I calculated the effective electron mass, formation energy, density and mean nearest-neighbour distance of 11 crystals of space group C2/m with LDA, running CP2K, and set out the values in the table below.

| crystal | electron mass (mₑ) | formation energy (eV/atom) | density (g/cm³) | mean nearest-neighbour distance (Å) |
|---|---|---|---|---|
| Zn2Al2GaInO8 | 0.3 | -2.38 | 5.8 | 1.94 |
| SiGe4SnN8 | 0.3 | -0.46 | 6.6 | 1.91 |
| Y2Sc3InN6 | 0.3 | -1.88 | 5.8 | 2.24 |
| Cd3SiGe2N6 | 0.2 | -0.11 | 7.9 | 2.06 |
| MgSb2O6 | 0.2 | -1.61 | 5.4 | 1.94 |
| YAl2InN4 | 0.5 | -1.21 | 6.1 | 2.10 |
| NaBiO3 | 0.3 | -1.19 | 6.3 | 2.16 |
| In2Ge2O7 | 0.3 | -1.90 | 5.8 | 1.80 |
| Cd2Sn3O8 | 0.2 | -1.62 | 6.9 | 2.06 |
| Al4GeO8 | 0.4 | -3.03 | 4.1 | 1.78 |
| Na3InCo2O6 | 1.9 | -1.62 | 5.5 | 2.02 |

- The highest formation energy in the table belongs to Cd3SiGe2N6 and the lowest to Al4GeO8.
- Looking down the table, I see that the crystals with a higher density mostly show a higher formation energy too.
- I note an exception in Zn2Al2GaInO8 and MgSb2O6. Although Zn2Al2GaInO8 has a higher density (5.8 g/cm³) than MgSb2O6 (5.4 g/cm³), its formation energy of -2.38 eV/atom is lower than the -1.61 eV/atom found for MgSb2O6.
- I have separated the 7 crystals that contain oxygen from the rest. Their mean formation energy is -1.91 eV/atom, against -0.91 eV/atom for the others.